Calculated values (PET-OMat-S+D3(BJ), UPET) of the volume per atom and bulk modulus for 8 crystals that contain antimony follow. No calculation lies behind the mean atomic mass. The formula fixes it.

```
crystal	structure	mean atomic mass (u)	volume per atom (Å³)	bulk modulus (GPa)
InBSbP	R3m	70	21.6	71.74
AlGa2SbAs2	P1	73	24.8	61.81
BiSbSe2S	R3m	104	26.5	33.24
Ga5InSb3As3	P3m1	88	26.8	54.80
Sb3AsTe4Se2	R3m	111	29.0	34.57
GaAlSb2	Cm	85	29.0	50.16
Bi2Sb2Te3SeS2	Cm	119	29.4	32.58
Bi7SbTe12	R3m	156	33.6	39.32
```

Of all entries, InBSbP has the highest bulk modulus, at 71.74 GPa, and Bi2Sb2Te3SeS2 the lowest, at 32.58 GPa. The tendency is clear but not strict: a higher mean atomic mass usually means a lower bulk modulus. Bi7SbTe12 goes against this: its mean atomic mass is higher than that of BiSbSe2S (156 u against 104 u), yet its bulk modulus is higher (39.32 GPa against 33.24 GPa). Averaged over the 3 crystals that contain selenium, the bulk modulus is 33.46 GPa. For the remaining crystals it is 55.57 GPa.